**Crystals that contain titanium, Debye temperature, elastic constant C12 and volume per atom**

The following 10 crystals that contain titanium are listed with their Debye temperature, elastic constant C12 and volume per atom, as calculated in UPET 0.3.1 with PET-OMat-S.

| crystal | structure | elastic Debye temperature (K) | C12 (GPa) | volume per atom (Å³) |
|---|---|---|---|---|
| TiCrC2 | R-3m | 858.04 | 116 | 9.30 |
| Ti4NbCrN6 | P-3m1 | 736.75 | 157 | 9.70 |
| TiTaVC3 | P3m1 | 706.48 | 153 | 10.17 |
| TiCrCN | R3m | 678.77 | 146 | 9.40 |
| SrTiO3 | cubic perovskite | 665.62 | 98 | 12.26 |
| TiAl2BiO6 | R3 | 533.36 | 145 | 10.62 |
| Ti4Ni7Ge6 | Im-3m | 390.08 | 115 | 13.51 |
| TiTa3P4 | Pm-3m | 374.30 | 66 | 16.03 |
| TiFeBi2O6 | R-3 | 326.48 | 101 | 13.03 |
| TiTaMo | P3m1 | 281.95 | 156 | 16.88 |

The volume per atom of TiTaMo, 16.88 Å³, is the largest in the table. That of TiCrC2, 9.30 Å³, is the smallest. The table shows a tendency toward a smaller volume per atom in crystals with a higher Debye temperature.

Against the tendency: Debye temperature 736.75 K for Ti4NbCrN6 and 678.77 K for TiCrCN, volume per atom 9.70 Å³ and 9.40 Å³. The volume per atom of Ti4NbCrN6 is thus larger despite its higher Debye temperature. Mean volume per atom: 9.47 Å³ for the 3 crystals that contain chromium, 13.21 Å³ for the rest.

Not all of these crystals are known to be makeable. Calculations of this kind cannot show this, and some exist only on paper.